# Calculated elastic constant C33, Debye temperature, lattice parameter a and shear modulus for crystals of space group I-4 that contain sulfur

Here we have 6 crystals of space group I-4 that contain sulfur, and the table gives their elastic constant C33, Debye temperature, lattice parameter a and shear modulus as we calculate them with PBEsol in SIESTA 5.4.2.

\begin{tabular}{lrrrr}
\hline
crystal & C33 (GPa) & elastic Debye temperature (K) & a (Å) & shear modulus (GPa) \\
\hline
NiCu2PbS4 & 83.5 & 205.8 & 5.425 & 15 \\
HfTiS4 & 31.9 & 163.1 & 5.488 & 8 \\
AlPS4 & 44.5 & 323.6 & 5.481 & 18 \\
InPS4 & 37.7 & 239.3 & 5.565 & 14 \\
BiPS4 & 36.5 & 203.6 & 6.386 & 13 \\
VBS4 & 65.7 & 267.4 & 5.053 & 13 \\
\hline
\end{tabular}

If we scan the lattice parameter a column, BiPS4 comes out on top and VBS4 ends up at the bottom. If we compare any two crystals, the one with the higher elastic constant C33 most often has the smaller lattice parameter a. Take NiCu2PbS4 and VBS4. The elastic constant C33 of NiCu2PbS4 is higher, 83.5 GPa against 65.7 GPa, but its lattice parameter a, 5.425 Å, is larger than that of VBS4, 5.053 Å.